The table below lists the elastic constant C44 and bulk modulus of 12 crystals that contain indium, all calculated with SevenNet-l3i5 in SevenNet 0.13.0.

```
crystal      structure  C44 (GPa)  bulk modulus (GPa)
ScInO3             R-3         66               160.0
AlIn3N4           P3m1         50               139.0
GaIn3N4           P3m1         49               133.3
MgGa3InCdO8        R3m         49               149.8
Ti3InO6             R3         40               117.5
Zn2In2CdO6         R3m         33               125.8
LaIn3B4O12         R32         32               139.6
In5As2P3           R3m         25                53.3
AlGa2In2As5        R3m         24                55.0
GaInSbP            R3m         22                44.2
In2Ni           I4/mcm         18                81.5
CuInS2        P6_3/mmc          4                53.9
```

If we sort by bulk modulus, ScInO3 comes out on top with 160.0 GPa and GaInSbP ends up last with 44.2 GPa. As a rule, elastic constant C44 and bulk modulus move together in this table. A higher elastic constant C44 tends to come with a higher bulk modulus, though not in every case. An exception appears with In5As2P3 and In2Ni. Although In5As2P3 has the higher elastic constant C44 (25 GPa against 18 GPa), its bulk modulus of 53.3 GPa is lower than the 81.5 GPa of In2Ni. Splitting the table helps here. The 5 crystals that contain oxygen average 138.5 GPa in bulk modulus, while the rest average 80.0 GPa.

Whether every crystal here can actually be made is not something these calculations show. Some of them are known only on paper.